**Results for crystals of the Cu3Au type that contain cadmium: lattice parameters a**

For 11 crystals of the Cu3Au type that contain cadmium, the lattice parameters a were calculated with PBE in VASP 6.6.1. The results are given in the following table. Unlike the other columns, the mean atomic mass derives from the chemical formula alone.

| crystal | a (Å) | mean atomic mass (u) |
|---|---|---|
| CdH3 | 3.239 | 28.86 |
| Cr3Cd | 3.789 | 67.10 |
| Cd3C | 4.177 | 87.31 |
| TaCd3 | 4.301 | 129.55 |
| NbCd3 | 4.312 | 107.53 |
| CdGe3 | 4.353 | 82.57 |
| Cd3F | 4.368 | 89.06 |
| Cd3Te | 4.697 | 116.21 |
| CdTe3 | 4.845 | 123.80 |
| Sr3Cd | 5.551 | 93.82 |
| Ba3Cd | 5.782 | 131.10 |

The data indicate that mean atomic mass and lattice parameter a tend to increase together. A higher mean atomic mass is mostly accompanied by a larger lattice parameter a. This does not hold for TaCd3 and Sr3Cd. The mean atomic mass is 129.55 u for TaCd3 and 93.82 u for Sr3Cd, whereas the lattice parameter a is 4.301 Å for TaCd3 and 5.551 Å for Sr3Cd, so that the lattice parameter a of TaCd3 is smaller. The results for NbCd3 and Cd3F do not follow the tendency either. NbCd3 shows the higher mean atomic mass of the two (107.53 u compared with 89.06 u), whereas its lattice parameter a, at 4.312 Å, is smaller than the value of 4.368 Å obtained for Cd3F. Of the crystals in the table, Ba3Cd has the largest lattice parameter a, at 5.782 Å, and CdH3 has the smallest, at 3.239 Å.